### Films that contain germanium: electron affinity, ionisation energy and minimum direct gap

For 8 films that contain germanium, electron affinity, ionisation energy and minimum direct gap were computed with VASP at the HSE06 level and are collected below. Prior to these calculations, the geometries were relaxed using PBEsol.

| crystal | crystal structure | film | electron affinity (eV) | ionisation energy (eV) | minimum direct gap (eV) |
|---|---|---|---|---|---|
| GeSn(110) | zinc blende | 10.8 Å, H-capped | 3.571 | 4.75 | 1.294 |
| Ge2SnSe3(11-20) | P3m1 | 6.0 Å | 4.016 | 4.75 | 1.073 |
| GeSn2Te2S(11-20) | P3m1 | 4.2 Å | 3.532 | 5.08 | 1.662 |
| Si2Ge3Sn(100) | I-4m2 | 4.0 Å, H-capped | 2.896 | 5.09 | 2.198 |
| Sc2GeTe4(100) | I-4m2 | 5.8 Å | 3.849 | 5.16 | 1.756 |
| SiGe3(10-10) | P6_3mc | 3.4 Å, H-capped | 2.805 | 5.35 | 2.580 |
| MgGeAs2(110) | I-42d | 4.2 Å | 4.080 | 5.79 | 1.793 |
| MgGeO3(100) | C2/m | 12.4 Å | 4.460 | 9.21 | 4.843 |

In general, ionisation energy and minimum direct gap rise together in this set. Compared with Si2Ge3Sn(100), Sc2GeTe4(100) has a higher ionisation energy (5.16 eV versus 5.09 eV) and yet a smaller minimum direct gap (1.756 eV versus 2.198 eV). Among the 4 crystals that contain tin, the mean minimum direct gap is 1.557 eV. For all others it is 2.743 eV. Minimum direct gaps range from 1.073 eV for Ge2SnSe3(11-20) to 4.843 eV for MgGeO3(100).